Here, 7 sheets that contain indium are listed with their interlayer binding energy, layer spacing and mean nearest-neighbour distance. Each value was computed with MACE-MPA-0+D3(BJ) in MACE 0.3.16.

```
crystal,form,binding energy of the two layers (J/m²),layer spacing (Å),mean nearest-neighbour distance (Å)
GaInS2,"parallel, S over a hollow",0.3184,7.98,2.451
GaInSeS,"turned 180°, Se over a hollow",0.3288,7.95,2.524
InS,"turned 180°, S over S",0.1925,8.83,2.533
GaInSe2,"turned 180°, Se over a hollow",0.3034,8.14,2.579
GaInTeSe,"turned 180°, Se over Te",0.2085,9.05,2.640
InSe,"turned 180°, Se over In",0.2929,8.61,2.664
InSbTe2Se,"turned 180°, Te over Se",0.4301,9.92,2.923
```

The mean nearest-neighbour distance ranges from 2.451 Å for GaInS2 to 2.923 Å for InSbTe2Se. In most cases, a larger mean nearest-neighbour distance goes with a larger layer spacing. The trend does not hold for GaInSeS and GaInS2. GaInSeS has a mean nearest-neighbour distance of 2.524 Å, while GaInS2 has 2.451 Å. However, GaInSeS has a layer spacing of 7.95 Å, which is smaller than the 7.98 Å of GaInS2.